## Computed substitution energy and density of states near the Fermi level for point defects in crystals that contain tungsten

Here are 13 point defects in crystals that contain tungsten, each with its substitution energy and density of states near the Fermi level. The numbers come from calculations with r2SCAN, run in VASP 6.6.1.

```
crystal   crystal structure                      defect  substitution energy (eV)  DOS within 0.4 eV of the Fermi level (states/eV per atom)
WSi2                 I4/mmm  Sn-doped, cell of 48 atoms                      7.16                                                       0.25
TaWC                   P3m1  Si-doped, cell of 27 atoms                      3.56                                                       0.34
W2Si3Ge                P2/m  Sb-doped, cell of 24 atoms                      1.84                                                       0.17
Rh2WO6             P4_2/mnm  Cr-doped, cell of 36 atoms                      1.59                                                       0.25
W                       bcc  Li-doped, cell of 32 atoms                      1.57                                                       0.40
TaWSi2C4               P3m1   B-doped, cell of 32 atoms                      1.28                                                       0.33
W2MoC3                P-6m2   B-doped, cell of 24 atoms                      0.81                                                       0.22
Ni4W                   I4/m  Au-doped, cell of 30 atoms                      0.77                                                       0.92
AlGaW2B2               Amm2  Zn-doped, cell of 30 atoms                      0.49                                                       0.19
WMoSi4C6               P3m1  Al-doped, cell of 48 atoms                      0.32                                                       0.27
Zr2W2C3                 R3m   B-doped, cell of 28 atoms                      0.11                                                       0.35
WSiC2                   R3m  Al-doped, cell of 28 atoms                     -0.26                                                       0.34
ThWB4                  Cmmm  Mo-doped, cell of 24 atoms                     -0.28                                                       0.31
```

Au-doped Ni4W has the highest density of states near the Fermi level in the table. The lowest belongs to Sb-doped W2Si3Ge. Knowing the substitution energy of a crystal here says little about its density of states near the Fermi level.